## Crystals of space group Cm that contain sulfur: minimum optical phonon frequency, Young's modulus and bulk modulus

This table covers minimum optical phonon frequency, Young's modulus and bulk modulus for 15 crystals of space group Cm that contain sulfur. The numbers come from calculations. They were run in LAMMPS with Stillinger-Weber.

| crystal | min. optical phonon at Γ (cm⁻¹) | Young's modulus (GPa) | bulk modulus (GPa) |
|---|---|---|---|
| Zn3TeSeS | 91.4 | 90.5 | 81.8 |
| Cd6SeS5 | 82.5 | 97.5 | 59.7 |
| Zn4TeSe2S | 78.8 | 88.7 | 79.0 |
| Zn3Cd3SeS5 | 75.4 | 94.0 | 70.2 |
| Zn4Te2SeS | 73.4 | 87.3 | 81.5 |
| Zn6TeS5 | 71.9 | 85.0 | 88.6 |
| Cd4TeSe2S | 67.2 | 73.8 | 51.8 |
| Zn6Cd2SeS7 | 58.8 | 87.6 | 77.4 |
| Zn10TeSe8S | 56.2 | 79.7 | 71.0 |
| Cd7HgSe2S6 | 53.3 | 90.7 | 59.7 |
| Cd3Hg3SeS5 | 51.5 | 79.2 | 62.1 |
| Hg4TeSe2S | 43.4 | 48.6 | 52.0 |
| Zn5Cd5Se8S2 | 42.3 | 82.4 | 63.4 |
| Zn4HgSe2S3 | 38.6 | 74.8 | 77.2 |
| Zn3Hg5Se4S4 | 38.0 | 68.3 | 68.6 |

The Young's modulus tends to follow the minimum optical phonon frequency. Crystals whose minimum optical phonon frequency is higher mostly have a Young's modulus that is higher. Zn4Te2SeS and Cd7HgSe2S6 break this trend. Zn4Te2SeS has the higher minimum optical phonon frequency of the two, 73.4 cm⁻¹ against 53.3 cm⁻¹. Yet its Young's modulus is lower: 87.3 GPa against 90.7 GPa. Cd4TeSe2S and Zn5Cd5Se8S2 break the tendency too. Cd4TeSe2S has the higher minimum optical phonon frequency, with 67.2 cm⁻¹ against 42.3 cm⁻¹. Yet its Young's modulus is lower. It is 73.8 GPa, against 82.4 GPa for Zn5Cd5Se8S2.